Here you find 11 silicon vacancies with their maximum gap near the Fermi level and defect formation energy, each calculated with PBEsol in VASP.

| crystal | crystal structure | defect | max. gap near the Fermi level (eV) | defect formation energy (eV) |
|---|---|---|---|---|
| Si3Ge | R3m | Si vacancy (next to 3 Ge and 1 Si), cell of 27 atoms | 0.3 | 2.9 |
| Si5Ge3 | P3m1 | Si vacancy (site 4 of 5), cell of 31 atoms | 0.4 | 2.5 |
| SiB3 | Imma | Si vacancy (site 2 of 2), cell of 31 atoms | 0.4 | 3.2 |
| SiC | Cm | Si vacancy (site 6 of 6), cell of 23 atoms | 0.9 | 4.3 |
| SiSn3C4 | P-43m | Si vacancy, cell of 31 atoms | 1.0 | 8.3 |
| Si7SnC8 | Cm | Si vacancy (site 3 of 7), cell of 31 atoms | 1.0 | 7.0 |
| Si3Ge3N8 | Pm | Si vacancy (site 2 of 3), cell of 27 atoms | 2.3 | 11.5 |
| MgZnSiO4 | I2_12_12_1 | Si vacancy, cell of 27 atoms | 2.6 | 14.7 |
| Si3N4 | P31c | Si vacancy (site 1 of 2), cell of 27 atoms | 2.7 | 9.9 |
| SiGeN2O | P2_1 | Si vacancy, cell of 29 atoms | 2.8 | 13.1 |
| ZrHfSi2O8 | I-4m2 | Si vacancy (site 2 of 2), cell of 35 atoms | 3.7 | 15.2 |

The Si vacancy in ZrHfSi2O8 has the highest defect formation energy in the table, 15.2 eV, and the Si vacancy in Si5Ge3 has the lowest, 2.5 eV. As the defect formation energy rises, the maximum gap near the Fermi level tends to rise too. The Si vacancy in Si3Ge and the Si vacancy in Si5Ge3 go against the tendency. The defect formation energy of the Si vacancy in Si3Ge is higher (2.9 eV, compared with 2.5 eV), and still its maximum gap near the Fermi level is smaller: 0.3 eV compared with 0.4 eV. We treat the defects as neutral and take the pure elements as the source and sink for added or removed atoms.